**Minimum direct gap and electron affinity for a set of sheets that contain sulfur**

The table lists 14 sheets that contain sulfur with their minimum direct gap and electron affinity, all calculated with rSCAN in GPAW 26.7.0. Before these calculations, the structures had been relaxed with r2SCAN.

```json
[
  {"crystal": "Ga3TeSeS", "minimum direct gap (eV)": 2.18, "electron affinity (eV)": 3.783},
  {"crystal": "Al3TeSeS", "minimum direct gap (eV)": 2.14, "electron affinity (eV)": 3.810},
  {"crystal": "NbS2Cl2", "minimum direct gap (eV)": 1.94, "electron affinity (eV)": 4.054},
  {"crystal": "NbS2Br2", "minimum direct gap (eV)": 1.89, "electron affinity (eV)": 4.088},
  {"crystal": "NbS2I2", "minimum direct gap (eV)": 1.80, "electron affinity (eV)": 4.095},
  {"crystal": "In3TeSeS", "minimum direct gap (eV)": 1.92, "electron affinity (eV)": 4.265},
  {"crystal": "VReS4", "minimum direct gap (eV)": 1.39, "electron affinity (eV)": 4.711},
  {"crystal": "PtSnSe2S2", "minimum direct gap (eV)": 1.73, "electron affinity (eV)": 4.896},
  {"crystal": "Hf3TeSeS4", "minimum direct gap (eV)": 1.70, "electron affinity (eV)": 4.980},
  {"crystal": "Zr3TeSeS4", "minimum direct gap (eV)": 1.50, "electron affinity (eV)": 5.179},
  {"crystal": "Zr2Se3S", "minimum direct gap (eV)": 0.98, "electron affinity (eV)": 5.225},
  {"crystal": "ZrS2", "minimum direct gap (eV)": 2.01, "electron affinity (eV)": 5.304},
  {"crystal": "HfSn3S8", "minimum direct gap (eV)": 1.62, "electron affinity (eV)": 5.851},
  {"crystal": "TiSn3S8", "minimum direct gap (eV)": 1.25, "electron affinity (eV)": 6.050}
]
```

In most cases a crystal whose minimum direct gap is larger than another's has an electron affinity that is smaller. ZrS2 and VReS4 go the other way. Although the minimum direct gap of ZrS2 is larger (2.01 eV versus 1.39 eV), its electron affinity of 5.304 eV is larger than the 4.711 eV found for VReS4.